All values in the table were calculated with PET-MAD-S 1.6 in UPET 0.3.1 and give the distance to the site's neighbours, change in volume per atom and substitution energy of 18 gallium-doped crystals that contain germanium.

| crystal | crystal structure | defect | mean distance to neighbours (Å) | change in volume (%) | substitution energy (eV) |
|---|---|---|---|---|---|
| SrLi2GeS4 | I-42m | Ga-doped, +0.8% biaxial strain in the (001) plane, cell of 32 atoms | 2.2594 | 0.114 | 0.119 |
| Li2GePbS4 | I-42m | Ga-doped, cell of 32 atoms | 2.2638 | 0.891 | -0.273 |
| SiGe2C | P-4m2 | Ga-doped, cell of 32 atoms | 2.3692 | 0.027 | 0.111 |
| Si11Ge | C2 | Ga-doped, cell of 36 atoms | 2.3905 | 0.526 | 0.242 |
| Si2Ge | P-3m1 | Ga-doped, cell of 24 atoms | 2.3908 | 0.208 | 0.113 |
| Si5Ge | C2/m | Ga-doped, cell of 36 atoms | 2.3992 | 0.206 | 0.227 |
| SiGe | Pmma | Ga-doped, cell of 32 atoms | 2.4031 | 0.085 | -0.018 |
| Si14GeSn | P-42m | Ga-doped, cell of 32 atoms | 2.4035 | 0.537 | 0.150 |
| Si3Ge4 | R3m | Ga-doped, cell of 42 atoms | 2.4103 | 0.115 | 0.076 |
| SiGe2 | Pm | Ga-doped, cell of 24 atoms | 2.4194 | 0.623 | -0.113 |
| GeSn | R-3m | Ga-doped, cell of 28 atoms | 2.5377 | -1.941 | -0.188 |
| CaSiGe | R3m | Ga-doped, cell of 36 atoms | 2.5492 | 0.678 | 0.016 |
| LaRhGe3 | I4mm | Ga-doped, cell of 25 atoms | 2.6032 | -0.040 | -0.195 |
| Ru2SiGe | P4/mmm | Ga-doped, cell of 32 atoms | 2.6107 | -0.113 | -0.735 |
| Pd2Ge | P-62m | Ga-doped, cell of 27 atoms | 2.6446 | -0.169 | -0.342 |
| WSiGe | I4mm | Ga-doped, cell of 27 atoms | 2.6724 | -0.083 | -0.310 |
| Ti8Si7Ge | Fmmm | Ga-doped, cell of 32 atoms | 2.7762 | 0.368 | 0.036 |
| Ge4Sn3Te6Se | Cm | Ga-doped, cell of 42 atoms | 3.0925 | -0.319 | -0.376 |

A higher substitution energy mostly goes with a smaller distance to the site's neighbours. Ga-doped Si3Ge4 runs against this tendency: its substitution energy is higher than that of Ga-doped Li2GePbS4 (0.076 eV vs. -0.273 eV), but its distance to the site's neighbours is larger (2.4103 Å vs. 2.2638 Å). The same holds for Ga-doped Ti8Si7Ge and Ga-doped GeSn: although the substitution energy of Ga-doped Ti8Si7Ge (0.036 eV) is higher than that of Ga-doped GeSn (-0.188 eV), the distance to the site's neighbours of Ga-doped Ti8Si7Ge (2.7762 Å) is larger than that of Ga-doped GeSn (2.5377 Å). Of all entries, Ga-doped Ge4Sn3Te6Se has the largest distance to the site's neighbours and Ga-doped SrLi2GeS4 the smallest distance to the site's neighbours, with 3.0925 Å and 2.2594 Å. The defects are neutral, and their energies refer to atoms exchanged with the pure elements.